We calculate the surface energy and mean nearest-neighbour distance of 12 films that contain tungsten with PET-OMat-S in UPET 0.3.1, and the following table reports the results.

```
crystal         crystal structure    film  surface energy (J/m²)  mean nearest-neighbour distance (Å)
In2WMoAs2(100)               C2/m  18.7 Å                   0.20                               2.6818
NbAl6W(010)                  C2/m   9.7 Å                   1.80                               2.6783
TaWN2(11-20)                P-6m2   8.7 Å                   2.01                               2.1261
TaW2N3(11-20)               P-6m2   4.4 Å                   2.06                               2.1023
TaW2Si6(100)                 C2/m  15.8 Å                   2.13                               2.5980
WSi2(001)                  I4/mmm   7.9 Å                   2.27                               2.5572
AgW3(010)                    Immm   6.6 Å                   2.38                               2.6988
NiW(110)                   P4/mmm   7.5 Å                   2.68                               2.5494
NbW2(010)                    Cmmm   4.5 Å                   2.74                               2.6269
TaWMo(11-20)                 P3m1   9.1 Å                   2.84                               2.6634
WMo(010)                     Cmme   4.4 Å                   2.84                               2.5831
NbW(100)                     Cmmm   8.0 Å                   3.05                               2.7010
```

NbW(100) shows the largest mean nearest-neighbour distance in the table (2.7010 Å), while TaW2N3(11-20) shows the smallest (2.1023 Å). Knowing the mean nearest-neighbour distance of a crystal in this table tells little about its surface energy. A near match in mean nearest-neighbour distance between In2WMoAs2(100) (2.6818 Å) and NbAl6W(010) (2.6783 Å) does not carry over to the surface energy, which is 0.20 J/m² for the one and 1.80 J/m² for the other.